This table collects calculated distance to the site's neighbours and change in volume per atom for 15 point defects in crystals that contain aluminium. The calculations were carried out in UPET 0.3.1 with PET-OMat-S.

<table>
<tr><th>crystal</th><th>crystal structure</th><th>defect</th><th>mean distance to neighbours (Å)</th><th>change in volume (%)</th></tr>
<tr><td>Zr3Hf2Al</td><td>R32</td><td>Nb-doped, cell of 24 atoms</td><td>3.143</td><td>-0.8</td></tr>
<tr><td>TiAl4W</td><td>Amm2</td><td>16.7% Hf</td><td>2.863</td><td>1.0</td></tr>
<tr><td>Al5PtW2</td><td>P4/mmm</td><td>Ga-doped, cell of 32 atoms</td><td>2.829</td><td>0.1</td></tr>
<tr><td>Al2NiCu</td><td>P4/mmm</td><td>6.25% Ga</td><td>2.719</td><td>0.2</td></tr>
<tr><td>Al4Cu2PtRu</td><td>Cmm2</td><td>25% Fe</td><td>2.699</td><td>-1.8</td></tr>
<tr><td>Al5In3P8</td><td>Cm</td><td>Se-doped, cell of 32 atoms</td><td>2.607</td><td>0.9</td></tr>
<tr><td>TaAl5Rh4</td><td>P4/mmm</td><td>Ge-doped, cell of 40 atoms</td><td>2.588</td><td>0.4</td></tr>
<tr><td>AlIn2SbP2</td><td>I-4m2</td><td>Ge-doped, cell of 30 atoms</td><td>2.552</td><td>-1.1</td></tr>
<tr><td>VMn2Al</td><td>Heusler</td><td>25% Ga</td><td>2.522</td><td>0.0</td></tr>
<tr><td>Al5GaP6</td><td>Pm</td><td>As-doped, cell of 24 atoms</td><td>2.446</td><td>1.0</td></tr>
<tr><td>AlCo2Si2</td><td>P-3m1</td><td>Ga-doped, cell of 30 atoms</td><td>2.397</td><td>0.2</td></tr>
<tr><td>AlAgS2</td><td>I-42d</td><td>Ga-doped, cell of 32 atoms</td><td>2.311</td><td>0.3</td></tr>
<tr><td>Al3Ga2In3N8</td><td>Pm</td><td>6.25% C</td><td>1.994</td><td>1.0</td></tr>
<tr><td>GaAl3N4</td><td>P3m1</td><td>C-doped, +3% biaxial strain in the (0001) plane, cell of 32 atoms</td><td>1.947</td><td>0.2</td></tr>
<tr><td>AlGaIn2N4</td><td>Cm</td><td>16.7% Si</td><td>1.805</td><td>-1.0</td></tr>
</table>

The change in volume per atom and the distance to the site's neighbours do not appear to be related in any obvious way here.